## Crystals of space group Pnc2 and their calculated band gap, density and volume per atom

I ran PBEsol calculations in VASP 6.6.1 for 11 crystals of space group Pnc2, and the table gives the resulting band gap, density and volume per atom. The mean atomic mass is not a result of the calculations. It follows directly from the formula.

```
crystal    mean atomic mass (u)  band gap (eV)  density (g/cm³)  volume per atom (Å³)
WMoC                       97.3           0.00            13.16                  12.3
CdWSe4                    102.0           0.00             7.50                  22.6
WMoO4                      57.3           0.00             8.81                  10.8
TiNbO4                     34.1           0.00             5.18                  10.9
Ti2TaNbO8                  41.5           0.00             6.34                  10.9
TiVO4                      27.1           0.00             4.57                   9.9
TiWO4                      49.3           0.00             7.64                  10.7
ZnWSe4                     94.2           0.00             7.48                  20.9
GeSnO4                     42.6           1.32             6.67                  10.6
Y4S3O3                     50.0           2.47             4.09                  20.3
SiGeO4                     27.5           3.30             5.39                   8.5
```

- On the whole, the volume per atom follows the mean atomic mass: where the mean atomic mass is higher, the volume per atom is usually larger too.
- One departure from the trend: TiWO4 has a higher mean atomic mass than TiNbO4 (49.3 u versus 34.1 u), while its volume per atom is smaller (10.7 Å³ versus 10.9 Å³).
- With mean atomic masses of 49.3 u and 50.0 u, TiWO4 and Y4S3O3 hardly differ in this respect, whereas their volumes per atom of 10.7 Å³ and 20.3 Å³ do.
- At the upper end of the volume per atom values is CdWSe4 with 22.6 Å³. At the lower end is SiGeO4 with 8.5 Å³.
- Averaged over the 8 crystals that contain oxygen, the volume per atom is 11.6 Å³. For the rest of the table the mean is 18.6 Å³.

With PBEsol, calculated band gaps tend to be smaller than the measured values.